# Cohesive energies of crystals that contain nitrogen

This page collects 10 crystals that contain nitrogen together with their cohesive energies, which we calculated with PBEsol using VASP. The crystal structures used here had been relaxed beforehand with HSE06. Note on the columns: the mean atomic mass follows from the formula alone and does not depend on the calculations.

```
crystal   structure  cohesive energy (eV/atom)  mean atomic mass (u)
BeCN2         I-42d                      6.322                 12.26
AsNO     I2_12_12_1                      4.211                 34.98
CdCN2          R-3m                      5.006                 38.11
AgTeCN          R3m                      4.435                 65.37
BeGeN2        I-42d                      5.490                 27.41
PNO      I2_12_12_1                      5.423                 20.33
ZnCN2          R-3m                      5.193                 26.35
HgCN2          R-3m                      4.424                 60.15
SbNO     I2_12_12_1                      3.957                 50.59
BePbN2        I-42d                      4.490                 61.06
```

As a rule of thumb for this table, a higher mean atomic mass goes along with a lower cohesive energy, though not in every case. AgTeCN and SbNO break the pattern: AgTeCN has the higher mean atomic mass of the two (65.37 u versus 50.59 u), and still its cohesive energy (4.435 eV/atom) is higher than that of SbNO (3.957 eV/atom). The series PNO 5.423 eV/atom, AsNO 4.211 eV/atom, SbNO 3.957 eV/atom replaces one element by the next heavier one in its group, and the cohesive energy decreases each time. The cohesive energy ranges from 3.957 eV/atom for SbNO up to 6.322 eV/atom for BeCN2.